For 16 films that contain tin, the table gives the electron affinity, ionisation energy and minimum direct gap as calculated with LDA in CP2K. All crystal structures are relaxed beforehand with PBE.

```
crystal,crystal structure,film,electron affinity (eV),ionisation energy (eV),minimum direct gap (eV)
TiSnS4(110),Imma,10.2 Å,5.63,6.4,0.7
Cs2SnI6(111),Fm-3m,7.0 Å,5.48,6.0,0.5
CdSn2Te2Se(010),P2_1/m,6.6 Å,4.67,5.1,0.5
Cs2SnCl6(111),Fm-3m,12.4 Å,4.43,7.0,2.5
Cd2SnTe3(100),I4/mmm,4.4 Å,4.31,5.3,1.0
GeSnN2(010),Ima2,3.9 Å,4.25,5.2,1.1
TiSnPb2O6(010),Amm2,4.0 Å,4.20,5.5,1.4
Mg2SiSnN4(100),I-4,4.7 Å,4.15,4.8,0.8
Sn2TeSe(11-20),R-3m,4.4 Å,4.04,5.1,1.2
SnPb4Se5(11-20),R-3m,4.4 Å,3.71,5.0,1.3
SiSn(11-20),P3m1,"6.4 Å, H-capped",3.56,4.8,1.4
Si2Ge3Sn(11-20),P3m1,"6.2 Å, H-capped",3.30,4.6,1.4
SiGe2Sn(11-20),R3m,"4.2 Å, H-capped",3.07,4.9,2.0
Si3GeSn2(11-20),P3m1,"4.2 Å, H-capped",3.06,5.0,2.0
Si3Ge2Sn(11-20),P3m1,"4.1 Å, H-capped",2.92,5.0,2.1
MgSn2O3(010),P2_1/m,4.0 Å,2.74,5.1,2.3
```

- With 5.63 eV, TiSnS4(110) tops the table in electron affinity, and MgSn2O3(010) comes last with 2.74 eV.
- Crystals with a larger electron affinity tend to have a smaller minimum direct gap, although the trend is not strict.
- The tendency does not hold for Cs2SnCl6(111) and SnPb4Se5(11-20). With an electron affinity of 4.43 eV, Cs2SnCl6(111) exceeds SnPb4Se5(11-20) (3.71 eV) in this respect, but its minimum direct gap of 2.5 eV is larger than that of SnPb4Se5(11-20), which is 1.3 eV.
- For the 6 crystals that contain silicon, we find a mean electron affinity of 3.34 eV. The remaining crystals average 4.35 eV.